All the values in the table below come from calculations, not measurements: r2SCAN in the unnamed plane-wave code was used to work out the minimum direct gap and ionisation energy of 7 films that contain sodium. The crystal structures used here had already been relaxed with PBE, which is a different method.

| crystal | crystal structure | film | minimum direct gap (eV) | ionisation energy (eV) |
|---|---|---|---|---|
| Na3ScCl6(010) | P2_1/c | 10.8 Å | 3.77 | 7.4 |
| NaNbO3(10-11) | R-3 | 17.9 Å | 4.38 | 6.8 |
| K2NaAlAs2(010) | Ibam | 15.1 Å | 1.39 | 2.0 |
| Na6BiSb(11-20) | P-6m2 | 13.6 Å | 0.37 | 3.6 |
| NaLaSeO(11-20) | R3m | 12.0 Å | 2.23 | 4.3 |
| Na5La3Lu2O10(110) | – | 8 Å, Lu at the surface | 2.52 | 4.5 |
| NaLaO2(110) | – | 8 Å, La at the surface | 2.20 | 3.5 |

The minimum direct gap ranges from 0.37 eV for Na6BiSb(11-20) up to 4.38 eV for NaNbO3(10-11). The ionisation energy and the minimum direct gap tend to rise together in this table, although not without exception. Compared with NaNbO3(10-11), Na3ScCl6(010) has the higher ionisation energy (7.4 eV against 6.8 eV), yet its minimum direct gap of 3.77 eV is smaller than the 4.38 eV of NaNbO3(10-11).